For 6 films that contain carbon, the surface energy, density of states near the Fermi level and work function were calculated with r2SCAN using GPAW. The results are given in the table below.

| crystal | crystal structure | film | surface energy (J/m²) | DOS within 0.2 eV of the Fermi level (states/eV per atom) | work function (eV) |
|---|---|---|---|---|---|
| Ti2CN(010) | Cmmm | 17.0 Å | 1.6 | 0.28 | 3.5 |
| Hf2NbC3(001) | I4/mmm | 6.8 Å | 1.8 | 0.24 | 3.4 |
| LaC2(001) | I4/mmm | 9.8 Å | 0.9 | 0.41 | 3.9 |
| NbVC(11-20) | P3m1 | 6.0 Å | 3.3 | 0.86 | 3.3 |
| TaMoC2(11-20) | P-6m2 | 4.4 Å | 3.2 | 0.57 | 4.2 |
| TiCrC2(11-20) | R-3m | 5.9 Å | 2.9 | 0.72 | 4.0 |

In most cases, a higher density of states near the Fermi level was accompanied by a higher surface energy. Compared with Hf2NbC3(001), LaC2(001) had a higher density of states near the Fermi level (0.41 states/eV per atom against 0.24 states/eV per atom) but a lower surface energy (0.9 J/m² against 1.8 J/m²), contrary to the trend. The highest density of states near the Fermi level in the set belonged to NbVC(11-20), at 0.86 states/eV per atom, while Hf2NbC3(001) had the lowest density of states near the Fermi level, at 0.24 states/eV per atom.